**Calculated density, mean nearest-neighbour distance and formation energy of crystals of space group Pmn2_1 that contain germanium**

Calculated with PBEsol in the unnamed plane-wave code, the density, mean nearest-neighbour distance and formation energy of 8 crystals of space group Pmn2_1 that contain germanium are collected in the table below. The mean atomic mass is not a calculated result. It follows directly from the formula.

```
crystal    mean atomic mass (u)  density (g/cm³)  mean nearest-neighbour distance (Å)  formation energy (eV/atom)
HfPtGe2                     130            12.28                               2.6140                       -0.54
CoAgGe2                      78             8.54                               2.4087                        0.05
V2CoRhGe2                    68             8.54                               2.4036                       -0.39
IrGeP                        99            10.43                               2.3555                       -0.54
CoCuGe2                      67             8.25                               2.3441                       -0.12
Li2CdGeS4                    41             3.25                               2.2968                       -0.88
CoNiSiGe                     55             7.42                               2.2833                       -0.48
ZrGeO4                       38             5.70                               1.9425                       -2.53
```

Mean nearest-neighbour distance ranges from 1.9425 Å for ZrGeO4 up to 2.6140 Å for HfPtGe2. By and large, mean nearest-neighbour distance increases along with mean atomic mass across these crystals. Compare IrGeP with CoAgGe2. The mean atomic mass of IrGeP is higher (99 u against 78 u), yet its mean nearest-neighbour distance (2.3555 Å) is smaller than that of CoAgGe2 (2.4087 Å).